## Computed minimum optical phonon frequency and maximum zone-centre phonon frequency without LO shift for crystals that contain tellurium

The following table gives minimum optical phonon frequency and maximum zone-centre phonon frequency without LO shift for 7 crystals that contain tellurium. The values were obtained from MACE-MPA-0+D3(BJ) calculations performed with MACE. Mean atomic mass is included as a quantity fixed by the formula, independent of the calculations.

```
crystal     structure  min. optical phonon at Γ (cm⁻¹)  mean atomic mass (u)  max. phonon at Γ, no LO shift (cm⁻¹)
Bi5SbTe8Se         Cm                            35.92                   151                                163.80
Sb2Te3           R-3m                            55.86                   125                                173.88
LaInTe3          P3m1                            30.68                   127                                179.65
Bi4Te4SeS        P2/m                            43.52                   146                                197.12
Sb2TeSe2         R-3m                            61.17                   106                                199.32
Ga2TeS          P-6m2                            22.97                    75                                291.99
Gd2TeO2        I4/mmm                            59.61                    95                                489.48
```

For these crystals, minimum optical phonon frequency and maximum zone-centre phonon frequency without LO shift vary largely independently of one another.